### Volume per atom, elastic constant C33 and minimum optical phonon frequency calculated for crystals that contain copper

The table below gives the volume per atom, elastic constant C33 and minimum optical phonon frequency of 14 crystals that contain copper. All values were obtained from EAM calculations carried out in LAMMPS.

```
crystal            volume per atom (Å³)  C33 (GPa)  min. optical phonon at Γ (cm⁻¹)
TaCu (WC type)                    14.31     243.75                            74.54
TiTaCu2Ag (I4mm)                  15.31     142.59                            73.51
AlNi2Cu4Pt (R-3m)                 12.29     216.26                            83.77
Ti2Al2Cu (R3m)                    16.39     129.51                            62.96
CoNiCu2 (I-4m2)                   11.38     196.18                           192.17
Cu2Pb (I4/mmm)                    17.85     106.03                            73.85
Al2CoCu2 (R3m)                    13.60     165.21                            59.80
Al2CuPt (P-3m1)                   16.70      81.33                           108.63
Al6CuAg (P4/mmm)                  16.13     140.81                            90.40
CoCu3 (I4/mmm)                    11.64     164.86                           183.14
CoNi2Cu (I-4m2)                   11.17     222.30                           200.09
AlCu3Pt (R3m)                     13.15     174.15                            46.44
Al3NiCuPt (P3m1)                  13.68     181.95                            52.69
CoNiCu (I4mm)                     11.27     207.54                           165.85
```

A larger volume per atom is, on the whole, accompanied by a lower elastic constant C33. This tendency is not without exceptions. TaCu has a larger volume per atom than CoCu3 (14.31 Å³ against 11.64 Å³), yet its elastic constant C33 is higher (243.75 GPa against 164.86 GPa). The highest elastic constant C33 in the table is that of TaCu (243.75 GPa), and the lowest is that of Al2CuPt (81.33 GPa). Of the crystals in the table, 5 contain nickel. Their mean elastic constant C33 is 204.85 GPa, whereas the remaining crystals average 149.80 GPa.